For 8 crystals of space group C222 we calculated the band gaps with TPSS in VASP 6.6.1, and the results are in the table below. These calculations start from structures that had already been relaxed with r2SCAN. The mean atomic mass is simply derived from the formula, so it does not depend on the calculations.

```
crystal	mean atomic mass (u)	band gap (eV)
GePb2O6	64.78	0.969
Hg3Te2Se	155.99	0.000
AuPdBi8	197.52	0.000
Zn3Te2Se	88.39	0.467
Hf2GeO6	58.40	4.833
GeC2O6	21.41	4.556
ZrHfTi2Se8	83.10	0.000
Ta2NbSi6	69.26	0.000
```

Crystals that contain germanium (3 of them) have a mean band gap of 3.453 eV, compared with 0.093 eV for the others. There is a rough trend that the mean atomic mass is lower where the band gap is larger. Zn3Te2Se and Ta2NbSi6 do not follow this. The band gap of Zn3Te2Se is larger (0.467 eV versus 0.000 eV), but its mean atomic mass of 88.39 u is higher than the 69.26 u of Ta2NbSi6.